## Table of band gap and electron affinity for films that contain silver

For 9 films that contain silver, the band gap and electron affinity were calculated with r2SCAN using the unnamed plane-wave code, and the results are collected in the table below. All structures were first relaxed with PBEsol and then used unchanged in the calculations.

| crystal | crystal structure | film | band gap (eV) | electron affinity (eV) |
|---|---|---|---|---|
| InAgSe2(100) | P4/nmm | 7.9 Å | 0.18 | 4.66 |
| In2AgAuO4(11-20) | P-6m2 | 4.9 Å | 0.27 | 4.40 |
| Ag2O(111) | Pn-3m | 8.1 Å | 0.77 | 4.37 |
| In2CuAgS4(100) | I-4 | 14.0 Å | 1.11 | 4.13 |
| AlAgS2(11-20) | P3m1 | 12.2 Å | 1.97 | 4.05 |
| AlGaAg2As2I2(100) | C2 | 12.3 Å | 1.18 | 4.03 |
| In2Ag3BiO6(010) | C2/m | 5.1 Å | 1.40 | 3.51 |
| CsAg3S2(100) | C2/m | 7.3 Å | 1.25 | 2.88 |
| Na2Ag3Cl5(010) | C2/m | 3.9 Å | 3.24 | 2.62 |

InAgSe2(100) tops the table for electron affinity with 4.66 eV, while Na2Ag3Cl5(010) comes last with 2.62 eV. There is a broad tendency for a larger electron affinity to go with a smaller band gap. AlAgS2(11-20) and CsAg3S2(100) go against this tendency. AlAgS2(11-20) has the larger electron affinity (4.05 eV against 2.88 eV), yet its band gap is larger (1.97 eV against 1.25 eV).